**Calculated densities of states near the Fermi level for a set of crystals that contain tantalum**

GPAW 26.7.0 calculations with LDA give the densities of states near the Fermi level of the 13 crystals that contain tantalum listed here. Structures were relaxed beforehand with rev-vdW-DF2. The column of mean atomic mass follows directly from each formula.

```
crystal            DOS within 0.2 eV of the Fermi level (states/eV per atom)  mean atomic mass (u)
TaBiTe4 (P-6m2)                                                         0.90                 150.1
TaPtTe4 (P2/m)                                                          0.64                 147.7
TaWTe4 (P-6m2)                                                          0.55                 145.9
TaSnTe4 (P-6m2)                                                         0.84                 135.0
TaPtTe2Se2 (P3m1)                                                       0.50                 131.5
TaTeSe (P-6m2)                                                          1.04                 129.2
TaNbTe3Se (P3m1)                                                        1.01                 122.6
TaPt2Se6 (P-3m1)                                                        0.33                 116.1
LiTaAuBr6 (R3)                                                          0.62                  96.0
TaMoSe2S2 (P-6m2)                                                       0.49                  83.2
TaWS4 (P-6m2)                                                           0.40                  82.2
TaMoS4 (P-6m2)                                                          0.39                  67.5
TaSi4Ge2C3 (P3m1)                                                       0.38                  47.5
```

A higher density of states near the Fermi level tends to go with a higher mean atomic mass. Compared with TaPtTe4, TaTeSe has a higher density of states near the Fermi level, 1.04 states/eV per atom against 0.64 states/eV per atom, but a lower mean atomic mass, 129.2 u against 147.7 u. TaTeSe has the highest density of states near the Fermi level (1.04 states/eV per atom), TaPt2Se6 the lowest (0.33 states/eV per atom). Averaged over the 7 crystals that contain tellurium, the density of states near the Fermi level is 0.78 states/eV per atom. The remaining crystals average 0.43 states/eV per atom.